The lattice parameter b and lattice parameter a of selected crystals of space group P1 that contain nitrogen, as calculated

The table below collects the lattice parameter b and lattice parameter a for 10 crystals of space group P1 that contain nitrogen. Every value comes from a PBEsol calculation carried out in GPAW.

| crystal | b (Å) | a (Å) |
|---|---|---|
| Ta4Nb2CN2 | 5.30 | 4.911 |
| Al3InB2N6 | 5.20 | 4.762 |
| TiSiGe2N4O2 | 5.55 | 5.163 |
| HfSi2Ge2SnN8 | 5.84 | 5.799 |
| Zn4Si2GeSnN8 | 5.43 | 5.180 |
| TiGe3N4O2 | 5.63 | 5.228 |
| Ti2SiGeN4O2 | 5.67 | 5.164 |
| YSc2AlN4 | 6.32 | 5.473 |
| YScAl2N4 | 6.18 | 5.337 |
| Al3In2BN6 | 5.46 | 5.043 |

- The lattice parameter a ranges from 4.762 Å for Al3InB2N6 up to 5.799 Å for HfSi2Ge2SnN8.
- Across the table, crystals with a larger lattice parameter a tend to have a larger lattice parameter b as well, although the trend is not strict.
- Set against TiSiGe2N4O2, Zn4Si2GeSnN8 breaks the pattern: with 5.180 Å its lattice parameter a is larger than the 5.163 Å of TiSiGe2N4O2, but with 5.43 Å its lattice parameter b is smaller than the 5.55 Å of TiSiGe2N4O2.